Listed below are 8 zinc vacancies. For each, the maximum atomic spin moment and gap between filled and empty levels were obtained by calculation with r2SCAN in GPAW 26.7.0.

| crystal | crystal structure | defect | max. spin moment of an atom (μB) | gap between filled and empty levels (eV) |
|---|---|---|---|---|
| Zn2SnO4 | spinel | Zn vacancy, cell of 27 atoms | 0.1 | 0.00 |
| Ba2ZnWO6 | Fm-3m | Zn vacancy, cell of 39 atoms | 0.1 | 0.00 |
| MgZn4O5 | Cm | Zn vacancy (site 3 of 4), cell of 29 atoms | 0.2 | 0.00 |
| Na2Zn2O3 | P2_1/c | Zn vacancy, cell of 27 atoms | 0.2 | 0.04 |
| ZnAl2O4 | spinel | Zn vacancy, cell of 27 atoms | 0.3 | 0.02 |
| Zn2Ni3O8 | P6_3mc | Zn vacancy (6-fold site), cell of 25 atoms | 0.3 | 0.00 |
| Zn2Sn3O8 | P6_3mc | Zn vacancy (4-fold site), cell of 25 atoms | 0.3 | 0.42 |
| ScZnInO4 | R3m | Zn vacancy, cell of 27 atoms | 0.4 | 0.67 |

Crystals with a larger maximum atomic spin moment tend to have a larger gap between filled and empty levels as well. Of the Zn vacancy in Zn2Ni3O8 and the Zn vacancy in Na2Zn2O3, it is the Zn vacancy in Zn2Ni3O8 that has the larger maximum atomic spin moment (0.3 μB, against 0.2 μB for the Zn vacancy in Na2Zn2O3). Its gap between filled and empty levels, however, is smaller: 0.00 eV against 0.04 eV.